### Calculated mean nearest-neighbour distance and density of crystals of space group Pm-3m that contain silicon

The table below lists the calculated mean nearest-neighbour distance and density of 6 crystals of space group Pm-3m that contain silicon, obtained with PBEsol in SIESTA 5.4.2. Mean atomic masses need no calculation of this kind, since they follow from the formula.

| crystal | mean atomic mass (u) | mean nearest-neighbour distance (Å) | density (g/cm³) |
|---|---|---|---|
| Mg3SiTe | 46 | 2.7149 | 3.011 |
| ScSi4Sn3 | 64 | 2.7944 | 4.884 |
| La3InSi | 112 | 3.0392 | 5.254 |
| Ba3SiO | 91 | 2.8712 | 5.078 |
| Si | 28 | 2.5195 | 2.916 |
| Ca3SiO | 33 | 2.5247 | 2.691 |

Of all entries, La3InSi shows the largest mean nearest-neighbour distance (3.0392 Å), while Si shows the smallest (2.5195 Å). Here the order by mean nearest-neighbour distance and the order by mean atomic mass coincide for every crystal in the table.